This data set holds 8 crystals of two elements with their Drude plasma energy and basal-plane product of resistivity and mean free path, all calculated with RPBE using SIESTA 5.4.2. The crystal structures had been relaxed with PBEsol before these calculations.

```
crystal  structure  Drude plasma energy (eV)  basal-plane product of resistivity and mean free path (×10⁻¹⁶ Ω m²)
InAg2         R-3m                       8.7                                                                 8.03
Li3In2        R-3m                       5.5                                                                15.26
Li3Ga2        R-3m                       5.7                                                                14.08
MoC        WC type                       4.3                                                                15.24
AuPt        P4/mmm                       7.0                                                                 7.12
Ag2Bi         R-3m                       7.4                                                                10.99
Li3Zn2        R-3m                       6.6                                                                 8.62
WC         WC type                       3.2                                                                25.20
```

- Where the basal-plane product of resistivity and mean free path was larger, the Drude plasma energy was mostly lower.
- An example that did not follow was InAg2 against AuPt. The basal-plane product of resistivity and mean free path was 8.03 ×10⁻¹⁶ Ω m² for InAg2 and 7.12 ×10⁻¹⁶ Ω m² for AuPt, yet the Drude plasma energy of InAg2 (8.7 eV) was higher than that of AuPt (7.0 eV).
- The largest basal-plane product of resistivity and mean free path in the table belonged to WC (25.20 ×10⁻¹⁶ Ω m²), the smallest to AuPt (7.12 ×10⁻¹⁶ Ω m²).